Calculated volume per atom and density for 6 crystals of space group Pmma are tabulated here. Method: PBE, program: VASP 6.6.1. The atomic mass column is taken from the formula and was not calculated.

```
crystal,volume per atom (Å³),mean atomic mass (u),density (g/cm³)
BP,10.15,20.9,3.4
TiAl,16.27,37.4,3.8
InPd,18.05,110.6,10.2
MgCd,21.61,68.4,5.3
CaHf,29.06,109.3,6.2
Bi,33.88,209.0,10.2
```

The volume per atom is largest for Bi and smallest for BP, at 33.88 Å³ and 10.15 Å³. As a rule, though not without exceptions, a crystal with a higher mean atomic mass also has a larger volume per atom. InPd and MgCd run against this: InPd has the higher mean atomic mass (110.6 u against 68.4 u), yet its volume per atom is smaller, 18.05 Å³ against 21.61 Å³. InPd and CaHf have nearly the same mean atomic mass (110.6 u and 109.3 u), but their volume per atom differs clearly: 18.05 Å³ against 29.06 Å³.

PBE tends to give slightly too large volumes. The densities are correspondingly slightly too low.